### A table of band gaps for crystals of space group P-1

The table lists the band gaps of 14 crystals of space group P-1, calculated with HSE06 in VASP. Structural relaxation preceded these calculations and used r2SCAN. Unlike the other columns, the mean atomic mass comes from the formula, not from the calculations.

| crystal | mean atomic mass (u) | band gap (eV) |
|---|---|---|
| CuWS4 | 62.6 | 0.00 |
| ZrTiSi4 | 41.9 | 0.00 |
| RuP3 | 48.5 | 1.94 |
| Sc6Al3Ga2InN12 | 32.2 | 2.43 |
| Sc6Al3GaIn2N12 | 34.1 | 2.53 |
| CuWO4 | 51.9 | 2.81 |
| V2GaBiO8 | 42.4 | 3.08 |
| TaVO5 | 44.6 | 3.08 |
| V2AlBiO8 | 38.8 | 3.13 |
| V2AlGaO8 | 27.2 | 3.27 |
| ScV2GaO8 | 28.7 | 3.37 |
| Zr2HfTiO8 | 44.7 | 4.04 |
| LiGaMo2O8 | 33.0 | 5.03 |
| Ba2Sr2Zr3HfO12 | 54.7 | 5.03 |

The mean atomic mass and the band gap show no clear relation in this table.